This report covers 15 crystals that contain aluminium. Their formation energy, longitudinal speed of sound and Young's modulus were obtained from MACE-MPA-0 calculations carried out with MACE.

| crystal | structure | formation energy (eV/atom) | longitudinal speed of sound (km/s) | Young's modulus (GPa) |
|---|---|---|---|---|
| Al2In2Sb2PN | P3m1 | -0.12 | 4.343 | 57 |
| Al3B3Bi2SbAs3 | Cm | 0.15 | 4.413 | 78 |
| Al3InSbAs3 | Cm | -0.33 | 4.816 | 73 |
| AlBSbAs | Pm | 0.12 | 4.930 | 76 |
| AlAgO2 | I-42d | -2.02 | 4.951 | 64 |
| TaAlCoRh | P4mm | -0.61 | 5.484 | 226 |
| Al3NiRhIr | P3m1 | -0.88 | 5.693 | 188 |
| AlAgPt2Mo12 | P2/m | -0.01 | 5.788 | 210 |
| Al6Ga2As7P | Cm | -0.47 | 5.790 | 94 |
| Al5B2As5P2 | R3m | -0.21 | 6.093 | 92 |
| Ti3Al3CoIr2Ru3 | Imm2 | -0.86 | 6.397 | 299 |
| Ti2AlGa | Cmmm | -0.45 | 6.592 | 180 |
| TiAl10W | P312 | -0.19 | 6.971 | 172 |
| Ca2TaAlO6 | P4/mmm | -3.15 | 7.606 | 247 |
| YSc2Al2N5 | R3m | -1.50 | 8.910 | 306 |

Sorted from the highest longitudinal speed of sound to the lowest longitudinal speed of sound, the list starts with YSc2Al2N5 at 8.910 km/s and ends with Al2In2Sb2PN at 4.343 km/s. If you compare two crystals from the table, the one with the higher Young's modulus usually also has the higher longitudinal speed of sound.

Compare TaAlCoRh with Al5B2As5P2. Although TaAlCoRh has a higher Young's modulus (226 GPa versus 92 GPa), its longitudinal speed of sound is lower (5.484 km/s versus 6.093 km/s). If we split the table into the 4 crystals that contain antimony and the rest, the mean longitudinal speed of sound comes out at 4.625 km/s and 6.389 km/s respectively.